Results for longitudinal speed of sound, Poisson's ratio, shear modulus and Debye temperature of crystals of three elements

For 7 crystals of three elements, the longitudinal speed of sound, Poisson's ratio, shear modulus and Debye temperature were calculated with PBE+D3(BJ) using SIESTA, and the values are given below.

| crystal | structure | longitudinal speed of sound (km/s) | Poisson's ratio | shear modulus (GPa) | elastic Debye temperature (K) |
|---|---|---|---|---|---|
| ZnGeN2 | R-3m | 7.0 | 0.281 | 104.76 | 597 |
| Mg3CdO4 | Pm-3m | 7.5 | 0.233 | 94.96 | 664 |
| MgCdO2 | P4/mmm | 6.2 | 0.276 | 71.45 | 505 |
| Li2SnF6 | P-31m | 5.3 | 0.244 | 38.93 | 455 |
| MgZn3Se4 | Pmm2 | 4.3 | 0.327 | 21.44 | 249 |
| Cs2CdF4 | I4/mmm | 3.4 | 0.338 | 14.22 | 202 |
| Na6BiSb | P-6m2 | 3.4 | 0.231 | 13.72 | 217 |

The highest Debye temperature in the table is found for Mg3CdO4 (664 K), the lowest for Cs2CdF4 (202 K). A tendency is seen for the longitudinal speed of sound to rise with the Debye temperature: a higher Debye temperature mostly goes with a higher longitudinal speed of sound.